Below are maximum atomic spin moment and maximum gap near the Fermi level of 12 point defects in crystals that contain titanium. All values come from r2SCAN calculations run in VASP.

\begin{tabular}{lrrrr}
\hline
crystal & crystal structure & defect & max. spin moment of an atom (μB) & max. gap near the Fermi level (eV) \\
\hline
Zr2HfTiO8 & I-42m & V-doped, cell of 60 atoms & 1.1 & 1.323 \\
HfTi2VO8 & Pm & Hf-on-Ti antisite (site 2 of 2), cell of 24 atoms & 1.0 & 0.786 \\
Ti2SnPbO6 & P4mm & 16.7\% F & 0.8 & 1.260 \\
Hf2TiSiO8 & Cmm2 & O vacancy (site 3 of 4), cell of 23 atoms & 0.8 & 1.891 \\
HfTiPb2O6 & I4mm & Cu-doped, cell of 40 atoms & 0.6 & 1.459 \\
Li2Ti6O13 & C2/m & 7.69\% N & 0.5 & 1.749 \\
HfTiO4 & P2\_1/m & N-doped, cell of 24 atoms & 0.5 & 2.193 \\
Zr3TiO8 & I-42m & Li interstitial, cell of 25 atoms & 0.4 & 3.420 \\
TiO2 & P6\_222 & 5.56\% Br & 0.3 & 3.657 \\
Sc2Ti2O7 & C2/m & 25\% Mg & 0.1 & 3.883 \\
Ti2ZnCdO6 & R3 & Zn vacancy, cell of 39 atoms & 0.1 & 3.517 \\
ZrTiO4 & P2/c & Y-doped, cell of 24 atoms & 0.1 & 3.392 \\
\hline
\end{tabular}

In most cases a larger maximum gap near the Fermi level comes with a smaller maximum atomic spin moment. TiO2 with 5.56% Br and Y-doped ZrTiO4 run against this: TiO2 with 5.56% Br has the larger maximum gap near the Fermi level (3.657 eV against 3.392 eV), yet its maximum atomic spin moment is larger, 0.3 μB against 0.1 μB. Averaged over the 5 crystals that contain hafnium, the maximum gap near the Fermi level is 1.530 eV, against 2.983 eV for the remaining ones.